# Crystals of space group P4/mmm: minimum direct gap, density and volume per atom

This table covers 13 crystals of space group P4/mmm. It shows minimum direct gap, density and volume per atom. These were computed with RPBE, using SIESTA 5.4.2. The mean atomic mass does not depend on the method. It follows from the formula.

| crystal | mean atomic mass (u) | minimum direct gap (eV) | density (g/cm³) | volume per atom (Å³) |
|---|---|---|---|---|
| BaSrTi2O6 | 41.7 | 1.80 | 5.361 | 12.91 |
| K2TaNbO6 | 44.8 | 1.82 | 5.601 | 13.28 |
| BaTi2PbO6 | 53.6 | 1.87 | 6.794 | 13.11 |
| RbLaTi2O6 | 41.6 | 1.94 | 5.433 | 12.72 |
| CaTi2PbO6 | 43.9 | 1.97 | 5.872 | 12.41 |
| Sr2ZrTiO6 | 41.0 | 2.15 | 4.974 | 13.70 |
| Sr2TiSnO6 | 43.8 | 2.22 | 5.391 | 13.48 |
| BaHfSO2 | 76.0 | 2.50 | 6.699 | 18.83 |
| Li5CuSO2 | 18.0 | 2.59 | 2.223 | 13.47 |
| Mg3ZnO4 | 25.3 | 3.14 | 4.132 | 10.16 |
| RbLaZr2O6 | 50.3 | 3.19 | 5.636 | 14.81 |
| RbLaHf2O6 | 67.7 | 3.61 | 7.725 | 14.56 |
| BaSrHf2O6 | 67.8 | 3.67 | 7.565 | 14.88 |

The density ranges from 2.223 g/cm³ for Li5CuSO2 to 7.725 g/cm³ for RbLaHf2O6. There is a tendency here. A higher density mostly means a higher mean atomic mass. RbLaHf2O6 and BaHfSO2 are one exception. The density of RbLaHf2O6 is higher (7.725 g/cm³ against 6.699 g/cm³). But its mean atomic mass is lower (67.7 u against 76.0 u). Compare BaHfSO2 and RbLaHf2O6. The atoms of BaHfSO2 are heavier, but each takes up 18.83 Å³, while in RbLaHf2O6 each takes up 14.56 Å³. Density equals mean atomic mass over volume per atom. So the larger volume makes BaHfSO2 the less dense crystal. For the 3 crystals that contain hafnium, the mean density comes to 7.330 g/cm³. For all other crystals, it comes to 5.142 g/cm³.

Not all of these crystals need to exist in practice. Calculations like these do not settle that, and some are only on paper.